**Calculated effective electron masses of crystals that contain germanium**

GLLB-SC calculations in GPAW give the effective electron masses of the 10 crystals that contain germanium listed here. The structures were relaxed beforehand with PBEsol. The mean atomic mass needs no calculation beyond the formula. Calculations of this kind do not show whether all these crystals can be made. Some exist only on paper.

```json
[
  {"crystal": "SiGeO4", "structure": "Pmn2_1", "mean atomic mass (u)": 27.45, "electron mass (mₑ)": 0.43},
  {"crystal": "GeO2", "structure": "rutile", "mean atomic mass (u)": 34.88, "electron mass (mₑ)": 0.28},
  {"crystal": "GeO2", "structure": "P6_222", "mean atomic mass (u)": 34.88, "electron mass (mₑ)": 0.42},
  {"crystal": "Ge3N4", "structure": "P6_3/m", "mean atomic mass (u)": 39.13, "electron mass (mₑ)": 0.25},
  {"crystal": "HfSiGe2O8", "structure": "Cmmm", "mean atomic mass (u)": 39.99, "electron mass (mₑ)": 0.37},
  {"crystal": "PtGeF6", "structure": "R-3m", "mean atomic mass (u)": 47.71, "electron mass (mₑ)": 1.73},
  {"crystal": "ZrHfGeSnO8", "structure": "Pm", "mean atomic mass (u)": 49.09, "electron mass (mₑ)": 0.44},
  {"crystal": "Fe2GeSeS2", "structure": "Pc", "mean atomic mass (u)": 54.57, "electron mass (mₑ)": 1.00},
  {"crystal": "Ti2Pt2SiGe", "structure": "R3m", "mean atomic mass (u)": 97.77, "electron mass (mₑ)": 0.59},
  {"crystal": "Ti4PdPt3Ge4", "structure": "P-43m", "mean atomic mass (u)": 97.80, "electron mass (mₑ)": 1.29}
]
```

Crystals with a larger effective electron mass mostly have a higher mean atomic mass as well. SiGeO4 and Ge3N4 run against this: SiGeO4 has the larger effective electron mass (0.43 mₑ against 0.25 mₑ), yet its mean atomic mass is lower (27.45 u against 39.13 u). At 1.73 mₑ, the effective electron mass of PtGeF6 is the largest in the table. At 0.25 mₑ, that of Ge3N4 is the smallest. The 3 crystals that contain platinum have a mean effective electron mass of 1.20 mₑ, the others one of 0.46 mₑ.